### Calculated elastic constant C33 and density of crystals that contain carbon

The table below gives the elastic constant C33 and density of 13 crystals that contain carbon. I calculated all values with PBEsol in VASP 6.6.1.

| crystal | structure | C33 (GPa) | density (g/cm³) |
|---|---|---|---|
| Li2As2C | I4/mmm | 16.1 | 2.2 |
| GeCS4 | I-4 | 61.2 | 3.1 |
| NbSiC2 | P3m1 | 369.2 | 5.0 |
| Ti2GaC | R-3m | 272.7 | 5.5 |
| LuAl3C3 | P6_3/mmc | 326.9 | 5.8 |
| V2GaC | R-3m | 318.6 | 6.5 |
| TaAlC2 | P6_3mc | 160.2 | 7.5 |
| VMoC | R3m | 446.0 | 7.6 |
| CrMoCN | P-6m2 | 873.1 | 8.0 |
| ZrHfCN | P3m1 | 551.0 | 10.2 |
| HfMo2C3 | P-3m1 | 483.9 | 10.5 |
| Hf2RuC | P6_3/mmc | 392.7 | 13.3 |
| WMoC | I-4m2 | 519.0 | 13.3 |

The elastic constant C33 is highest for CrMoCN and lowest for Li2As2C, with values of 873.1 GPa and 16.1 GPa. A higher density usually goes together with a higher elastic constant C33 in this table. The tendency does not hold for TaAlC2 and NbSiC2. The density is 7.5 g/cm³ for TaAlC2 and 5.0 g/cm³ for NbSiC2, so it is higher for TaAlC2, whereas the elastic constant C33 of TaAlC2 (160.2 GPa) is lower than that of NbSiC2 (369.2 GPa). Of the crystals in the table, 4 contain molybdenum. Their mean elastic constant C33 is 580.5 GPa, compared with 274.3 GPa for the remaining ones.